Gap between filled and empty levels and defect formation energy of point defects in crystals that contain zinc

This table covers 10 point defects in crystals that contain zinc. Its columns give the gap between filled and empty levels and defect formation energy. The numbers come from PBE calculations run in CP2K.

```
crystal,crystal structure,defect,gap between filled and empty levels (eV),defect formation energy (eV)
Zn2SeS,P-4m2,"Zn-on-S antisite, cell of 32 atoms",0.1,4.490
ZnCdTe2,P3m1,"Zn-on-Te antisite (next to 1 Cd and 3 Zn), cell of 36 atoms",0.0,3.386
Zn4TeSeS2,R3m,"Se vacancy, cell of 31 atoms",0.5,3.336
ZnSiN2,P3m1,"N-on-Si antisite, cell of 36 atoms",0.0,3.148
ZnCdSeS,Pmm2,"Cd interstitial, cell of 33 atoms",0.8,2.724
Mg2ZnS3,Immm,"Zn interstitial, cell of 31 atoms",0.0,2.474
Zn3Cd2PbSe6,Cm,"Cd vacancy (site 2 of 2), cell of 35 atoms",0.7,2.182
ZnS,R3m,"S vacancy (site 4 of 5), cell of 29 atoms",2.0,1.900
MgZn3Te4,P-43m,"Zn-on-Mg antisite, cell of 32 atoms",1.1,0.609
ZnSn2O3,–,"Sn-on-Zn antisite, sheet, cell of 36 atoms",2.4,0.113
```

A pattern appears when we sort by defect formation energy. As the defect formation energy becomes higher, the gap between filled and empty levels mostly becomes smaller. Some crystals may break the pattern. The trend has exceptions, and the Se vacancy in Zn4TeSeS2 and the Zn interstitial in Mg2ZnS3 are one example. The Se vacancy in Zn4TeSeS2 has a higher defect formation energy than the Zn interstitial in Mg2ZnS3 (3.336 eV versus 2.474 eV). Still, the gap between filled and empty levels of the Se vacancy in Zn4TeSeS2 is larger (0.5 eV versus 0.0 eV).

All defects here are neutral. Their energies assume that atoms are exchanged with the pure elements.